A computational survey of density of states near the Fermi level and maximum atomic spin moment in point defects in crystals that contain aluminium

This table lists 7 point defects in crystals that contain aluminium together with their density of states near the Fermi level and maximum atomic spin moment, each computed with r2SCAN as implemented in VASP 6.6.1.

```
crystal,crystal structure,defect,DOS within 0.4 eV of the Fermi level (states/eV per atom),max. spin moment of an atom (μB)
AlRu,CsCl type,12.5% Gd,0.455,6.88
Ba2AlOsO6,Fm-3m,"Sc-doped, cell of 30 atoms",0.159,1.93
TiAlCo2,Heusler,"Ge-doped, cell of 32 atoms",0.332,0.90
AlCoCu,P3m1,"Co-on-Al antisite, cell of 27 atoms",0.543,1.62
Al6Co3NiRu2,Pmmm,"Ni-on-Al antisite (next to 6 Al, 4 Co, 2 Ni and 2 Ru), cell of 24 atoms",0.462,0.93
Mn3Al10,P6_3/mmc,"far pair of Ga dopants, cell of 26 atoms",0.399,2.18
Al3Co,P4/mmm,"Mn-doped, cell of 32 atoms",0.435,2.91
```

No clear relationship between the density of states near the Fermi level and the maximum atomic spin moment emerges from this table. The density of states near the Fermi level of AlRu with 12.5% Gd (0.455 states/eV per atom) is very close to that of the Ni-on-Al antisite in Al6Co3NiRu2 (0.462 states/eV per atom), whereas their maximum atomic spin moments are distinctly different, at 6.88 μB and 0.93 μB respectively.